This table covers densities of states near the Fermi level for 15 crystals that contain bismuth. The numbers come from calculations. They were run in VASP with r2SCAN. The crystal structures were relaxed beforehand with PBEsol. The mean atomic mass is not a calculated result. It follows from the formula. Some crystals in this list exist only on paper. Whether the others can all be made is not shown by these calculations.

| crystal | mean atomic mass (u) | DOS within 0.2 eV of the Fermi level (states/eV per atom) |
|---|---|---|
| DyPtBi (half-Heusler) | 188.85 | 2.505 |
| BiTe3 (R3m) | 147.94 | 0.642 |
| FeBi2 (I4/mcm) | 157.93 | 0.638 |
| BiSb3Te4Se2 (Imm2) | 124.26 | 0.575 |
| BaIr2Bi2 (I4/mmm) | 187.95 | 0.551 |
| InPt2Bi (Pmn2_1) | 178.49 | 0.455 |
| YGaFe3Bi (P-6m2) | 89.19 | 0.455 |
| In3Cu3Bi2N2 (P4mm) | 98.11 | 0.404 |
| BiP6 (C2/m) | 56.40 | 0.381 |
| LaFe2BiO6 (P4/mmm) | 55.56 | 0.354 |
| CuBiTe2 (R3m) | 131.93 | 0.353 |
| AlRuBi2O6 (P4/mmm) | 64.20 | 0.333 |
| TiPb2BiO6 (Fm-3m) | 76.72 | 0.193 |
| Sr2TiBiO6 (Fm-3m) | 52.81 | 0.187 |
| SnPbBi2O6 (P4/mmm) | 83.99 | 0.155 |

Among these crystals, DyPtBi has the highest density of states near the Fermi level. SnPbBi2O6 has the lowest one. There is a trend here. Where the mean atomic mass is higher, the density of states near the Fermi level is mostly higher as well. An exception is SnPbBi2O6 compared with LaFe2BiO6. Its mean atomic mass is higher: 83.99 u versus 55.56 u. Its density of states near the Fermi level is lower: 0.155 states/eV per atom versus 0.354 states/eV per atom. The mean atomic mass of DyPtBi is 188.85 u. The mean atomic mass of BaIr2Bi2 is 187.95 u, nearly the same. The density of states near the Fermi level is 2.505 states/eV per atom for DyPtBi and 0.551 states/eV per atom for BaIr2Bi2.